## Calculated minimum direct gap, formation energy and effective electron mass for crystals of space group R3m

Calculations with PBEsol in VASP gave minimum direct gap, formation energy and effective electron mass for 7 crystals of space group R3m, as tabulated below.

| crystal | minimum direct gap (eV) | formation energy (eV/atom) | electron mass (mₑ) |
|---|---|---|---|
| CsS3F | 1.7 | -0.657 | 4.058 |
| SrTiO3 | 2.3 | -3.285 | 0.605 |
| Zr2SnPbO6 | 2.6 | -2.568 | 0.380 |
| B4SbAs2P | 1.4 | 0.059 | 0.321 |
| Mg3CdSiSnO8 | 1.8 | -2.288 | 0.290 |
| Mg5TeS4 | 1.1 | -1.256 | 0.234 |
| AlGa4As5 | 0.6 | -0.338 | 0.039 |

The largest effective electron mass in the table belongs to CsS3F at 4.058 mₑ, the smallest to AlGa4As5 at 0.039 mₑ. The table shows a tendency for minimum direct gap to be larger where effective electron mass is larger. CsS3F and Zr2SnPbO6 run against this tendency. CsS3F has the larger effective electron mass, 4.058 mₑ against 0.380 mₑ, yet its minimum direct gap is smaller: 1.7 eV against 2.6 eV.